The table covers 8 crystals that contain oxygen. Each row gives minimum direct gap, effective hole mass and effective electron mass as calculated with PBE+U, using SIESTA. The geometries are those relaxed with PBEsol, a separate step with another method.

\begin{tabular}{lrrrr}
\hline
crystal & structure & minimum direct gap (eV) & hole mass (mₑ) & electron mass (mₑ) \\
\hline
Ta3VO10 & P4mm & 0.297 & 1.483 & 0.387 \\
GeSnO4 & P-42\_1m & 0.750 & 1.459 & 0.177 \\
TaSbO5 & P2/m & 1.229 & 1.595 & 0.417 \\
HfGeO4 & Cmmm & 1.545 & 1.714 & 0.339 \\
Ta3NbO10 & Pm & 2.650 & 1.990 & 0.577 \\
TiSiSn2O8 & P3m1 & 2.896 & 2.789 & 0.693 \\
Ge2N2O & Imm2 & 3.258 & 1.299 & 0.412 \\
HfSi2GeO8 & Pm & 3.962 & 5.334 & 0.666 \\
\hline
\end{tabular}

The effective hole mass ranges from 1.299 mₑ for Ge2N2O up to 5.334 mₑ for HfSi2GeO8. On the whole, the effective electron mass rises with the effective hole mass: where the effective hole mass is larger, the effective electron mass tends to be larger too. Compare HfGeO4 with Ge2N2O. The effective hole mass is 1.714 mₑ for HfGeO4 and 1.299 mₑ for Ge2N2O. The effective electron mass is 0.339 mₑ and 0.412 mₑ. So HfGeO4 has the larger effective hole mass and yet the smaller effective electron mass. Ta3VO10 and GeSnO4 have nearly the same effective hole mass, 1.483 mₑ and 1.459 mₑ, but their effective electron mass differs clearly: 0.387 mₑ against 0.177 mₑ.